# Calculated maximum atomic spin moment, change in volume per atom and gap between filled and empty levels of point defects in crystals that contain tantalum

The following table gathers calculated values of the maximum atomic spin moment, change in volume per atom and gap between filled and empty levels for 8 point defects in crystals that contain tantalum. All of them come from PBEsol calculations carried out in the unnamed plane-wave code.

<table>
<tr><th>crystal</th><th>crystal structure</th><th>defect</th><th>max. spin moment of an atom (μB)</th><th>change in volume (%)</th><th>gap between filled and empty levels (eV)</th></tr>
<tr><td>Li2TaNbO6</td><td>R3</td><td>Hf-doped, cell of 40 atoms</td><td>0.1</td><td>1.036</td><td>0.000</td></tr>
<tr><td>Sr2TaGaO6</td><td>I4/m</td><td>N-doped, cell of 30 atoms</td><td>0.5</td><td>0.727</td><td>0.000</td></tr>
<tr><td>TaNbO5</td><td>Pm</td><td>N-doped, cell of 28 atoms</td><td>0.6</td><td>0.004</td><td>0.567</td></tr>
<tr><td>Ta2NiO6</td><td>P4_2/mnm</td><td>Ga-doped, cell of 36 atoms</td><td>1.4</td><td>0.062</td><td>0.000</td></tr>
<tr><td>Ba3SrTa2O9</td><td>P6_3/m</td><td>N-doped, cell of 30 atoms</td><td>0.6</td><td>0.329</td><td>0.432</td></tr>
<tr><td>Ta3NbO10</td><td>Amm2</td><td>N-doped, cell of 28 atoms</td><td>0.5</td><td>1.644</td><td>0.631</td></tr>
<tr><td>ScTaO4</td><td>P2/c</td><td>12.5% Hf</td><td>0.1</td><td>0.854</td><td>0.000</td></tr>
<tr><td>Ta2O5</td><td>Pmmn</td><td>5% As</td><td>0.4</td><td>4.357</td><td>0.392</td></tr>
</table>

There is a general tendency for the change in volume per atom to be smaller where the maximum atomic spin moment is larger. One exception is N-doped Ta3NbO10: its maximum atomic spin moment of 0.5 μB is larger than that of ScTaO4 with 12.5% Hf (0.1 μB), but its change in volume per atom, 1.644 %, is larger than the 0.854 % of ScTaO4 with 12.5% Hf. The change in volume per atom is largest for Ta2O5 with 5% As (4.357 %) and smallest for N-doped TaNbO5 (0.004 %).